This entry lists 19 crystals of three elements together with their densities, which I obtained from PBEsol calculations in VASP. The mean atomic mass is determined by the formula and is not a computed result.

```
crystal   structure  mean atomic mass (u)  density (g/cm³)
K4BrF3        Pm-3m                 36.66              2.5
TiNbAl10        R-3                 34.22              3.5
YScB4          Immm                 29.52              4.5
AlB2As3        Imm2                 45.56              4.6
Mg2SnO4        Imma                 33.05              4.7
ScSbO3          R-3                 42.94              5.4
Ga3BSb4         R3m                 88.38              5.7
TaAl10Re       P312                 53.08              5.8
ZnCoO2        P-6m2                 39.08              5.8
AlInAs2      P4/mmm                 72.91              5.9
Cu2SeO           C2                 55.52              6.3
SrZrI2        P-3m1                108.16              6.3
Ge3PbSe4         Cm                 92.62              6.5
MoSiGe         Cmcm                 65.55              7.7
Al2FeMo3       P4mm                 66.28              7.8
Nb4CN3         Fmm2                 53.21              8.2
LaPd3B        Pm-3m                 93.80              9.5
Fe2CoPt        Pmm2                 91.43             12.5
Fe3NiPt2     P4/mmm                102.73             13.3
```

Of all entries, Fe3NiPt2 comes out with the highest density (13.3 g/cm³), while K4BrF3 has the lowest (2.5 g/cm³). Where the density is higher, the mean atomic mass tends to be higher too, with some exceptions. Compare Nb4CN3 with Ga3BSb4: the first has the higher density (8.2 g/cm³ against 5.7 g/cm³) and still the lower mean atomic mass (53.21 u against 88.38 u). The lower density of Ga3BSb4 compared with Nb4CN3 is explained by the room its atoms take up, 25.82 Å³ per atom against 10.77 Å³. That more than makes up for their greater mass. Averaged over the 3 crystals that contain iron, the density is 11.2 g/cm³. For the rest it is 5.8 g/cm³. Ga3BSb4 and TaAl10Re are almost equal in density, at 5.7 g/cm³ and 5.8 g/cm³. Their mean atomic masses, 88.38 u and 53.08 u, are not.